### Results for crystals that contain potassium: formation energy, band gap and volume per atom

The formation energy, band gap and volume per atom of 12 crystals that contain potassium were computed with PBEsol. VASP was used for all runs, and the table shows the results.

| crystal | structure | formation energy (eV/atom) | band gap (eV) | volume per atom (Å³) |
|---|---|---|---|---|
| K4I3F | Pm-3m | -1.746 | 3.7 | 39.3 |
| KScTi2O6 | Amm2 | -3.003 | 2.4 | 11.7 |
| K2SnO2 | Immm | -1.141 | 0.0 | 20.2 |
| K3Ca2Cl7 | I4/mmm | -2.195 | 4.7 | 30.5 |
| K4SnTe4 | P-43m | -0.731 | 0.8 | 40.4 |
| K2SiO3 | Cmcm | -2.318 | 4.3 | 14.0 |
| K2NbBiO6 | R3 | -1.904 | 1.3 | 16.2 |
| KPtS6I | P-31c | 0.047 | 0.2 | 26.9 |
| K2LiBiCl6 | P4/mmm | -1.526 | 1.5 | 29.7 |
| K2Ge2Br3Cl3 | P-4m2 | -1.229 | 0.3 | 29.6 |
| KSnO3 | P4mm | -1.271 | 0.0 | 16.6 |
| RbKO | P4/nmm | -0.944 | 1.5 | 23.5 |

Of all crystals in the table, KPtS6I has the highest formation energy and KScTi2O6 the lowest. In general, a larger band gap goes with a lower formation energy. Compare K4SnTe4 with KSnO3. The band gap is 0.8 eV for K4SnTe4 and 0.0 eV for KSnO3. The formation energy is -0.731 eV/atom for K4SnTe4 and -1.271 eV/atom for KSnO3, so it is higher for the crystal with the larger band gap.